## A comparison of density of states near the Fermi level, density and mean nearest-neighbour distance among crystals of space group R-3m

Using LDA calculations run in VASP, the density of states near the Fermi level, density and mean nearest-neighbour distance were determined for 10 crystals of space group R-3m. The results are shown below. Unlike the other columns, the mean atomic mass does not come from the calculations. It is fixed by the formula of each crystal.

```
crystal     DOS within 0.2 eV of the Fermi level (states/eV per atom)  mean atomic mass (u)  density (g/cm³)  mean nearest-neighbour distance (Å)
GeP                                                              0.08                  51.8              4.2                                 2.34
Al2SbP                                                           0.36                  51.7              4.5                                 2.60
SrAg4P2                                                          0.13                  83.0              7.5                                 2.63
CoNiGe4                                                          0.33                  68.0              7.8                                 2.40
ZrMoC2                                                           0.32                  52.8              7.9                                 2.21
La2AlGaAg4                                                       0.41                 100.8              8.1                                 2.93
La2ZnAg4Pb                                                       0.41                 122.7              9.5                                 2.90
CoNi3                                                            1.23                  58.8              9.7                                 2.41
Ta3NbC4                                                          0.34                  85.5             13.1                                 2.21
PdPt                                                             1.79                 150.8             17.3                                 2.73
```

The density of states near the Fermi level ranges from 0.08 states/eV per atom for GeP to 1.79 states/eV per atom for PdPt. In these crystals, a higher density of states near the Fermi level generally goes along with a higher density. Comparing Al2SbP with ZrMoC2 shows a departure from the tendency: Al2SbP has the higher density of states near the Fermi level (0.36 states/eV per atom versus 0.32 states/eV per atom) but the lower density (4.5 g/cm³ versus 7.9 g/cm³). Averaged over the 3 crystals that contain phosphorus, the density of states near the Fermi level is 0.19 states/eV per atom, compared with 0.69 states/eV per atom for the others.